We calculated volume per atom, density and formation energy for 8 crystals that contain tin with r2SCAN in GPAW 26.7.0, and the results are collected in the table below. The average atomic mass needs no calculation of this kind, since the formula fixes it.

```
crystal	structure	volume per atom (Å³)	mean atomic mass (u)	density (g/cm³)	formation energy (eV/atom)
Sr2SnPbO6	Fm-3m	14.157	59.71	7.00	-2.14
Ba2SnPbO6	P4/mmm	14.976	69.66	7.72	-2.17
LiPt2Sn	Heusler	15.698	128.95	13.64	-0.61
SrCaPd8Sn4	I422	20.021	103.85	8.61	-0.68
Ge11Sn5	P3m1	26.483	87.03	5.46	0.07
SiSn	zinc blende	27.202	73.40	4.48	0.14
Ag2HgSnTe2S2	Fmm2	29.157	106.80	6.08	-0.23
Si2GeSn5	Cm	29.403	90.29	5.10	0.10
```

Sorting by formation energy mostly sorts by volume per atom as well: crystals with a higher formation energy generally show a larger volume per atom. Compare Sr2SnPbO6 with Ba2SnPbO6: Sr2SnPbO6 has the higher formation energy, −2.14 eV/atom against −2.17 eV/atom, and still its volume per atom is smaller, 14.157 Å³ against 14.976 Å³.